The following table contains the band gap and ionisation energy of 11 films with (11-20) faces that contain oxygen. None of the values are measured. They were obtained from calculations with PBE in VASP.

```
crystal	crystal structure	film	band gap (eV)	ionisation energy (eV)
YAlO3(11-20)	R-3c	10.6 Å	4.0	6.450
Al2O3(11-20)	R-3c	7.2 Å	3.2	6.923
La2SO2(11-20)	P-3m1	4.1 Å	2.8	4.614
BaHgO2(11-20)	R-3m	4.2 Å	2.6	4.586
Y2O3(11-20)	P-3m1	9.2 Å	2.6	4.191
CuScO2(11-20)	P6_3/mmc	8.1 Å	2.2	4.265
MgZn3O4(11-20)	P3m1	4.9 Å	1.9	5.839
ZnGeO3(11-20)	R-3	10.1 Å	1.7	7.288
SnPbO2(11-20)	R3m	7.6 Å	1.4	4.614
ZnCdO2(11-20)	R3m	6.9 Å	0.9	5.745
AlAuO2(11-20)	P6_3/mmc	7.3 Å	0.7	4.793
```

In this table, the band gap and the ionisation energy show no clear relation to each other. Averaged over the 3 crystals that contain zinc, the ionisation energy is 6.291 eV. For the remaining crystals the mean is 5.054 eV. The ionisation energy ranges from 4.191 eV for Y2O3(11-20) to 7.288 eV for ZnGeO3(11-20).